Electron affinity and minimum direct gap of films with (11-20) faces

The table lists the electron affinity and minimum direct gap of 9 films with (11-20) faces. All values were calculated with PBEsol in SIESTA 5.4.2. The crystal structures were relaxed with r2SCAN before these calculations.

```
crystal           crystal structure             film  electron affinity (eV)  minimum direct gap (eV)
Cd5SeS4(11-20)                  R3m            8.3 Å                   4.218                      1.8
Sn3TeSeS(11-20)                P3m1            6.4 Å                   3.979                      0.8
Al2SbP(11-20)                  P3m1           18.4 Å                   3.786                      0.8
Al4Sb3As(11-20)                 R3m            4.3 Å                   3.549                      1.7
Zn4HgTe5(11-20)                 R3m            6.5 Å                   3.518                      1.7
ZnSe(11-20)                wurtzite            6.1 Å                   3.452                      2.6
ZnS(11-20)                 wurtzite            7.7 Å                   3.239                      3.1
MgZn4SeS4(11-20)                R3m            5.8 Å                   3.073                      2.8
SiC(11-20)                 wurtzite  6.2 Å, H-capped                   1.971                      3.3
```

In the table, the electron affinity ranges from 1.971 eV for SiC(11-20) to 4.218 eV for Cd5SeS4(11-20). So Cd5SeS4(11-20) has the largest electron affinity and SiC(11-20) the smallest electron affinity. In most cases, a larger electron affinity goes with a smaller minimum direct gap. There may be exceptions. Cd5SeS4(11-20) and Al2SbP(11-20) go against this trend. The electron affinity of Cd5SeS4(11-20) is larger (4.218 eV against 3.786 eV). But its minimum direct gap is larger (1.8 eV against 0.8 eV).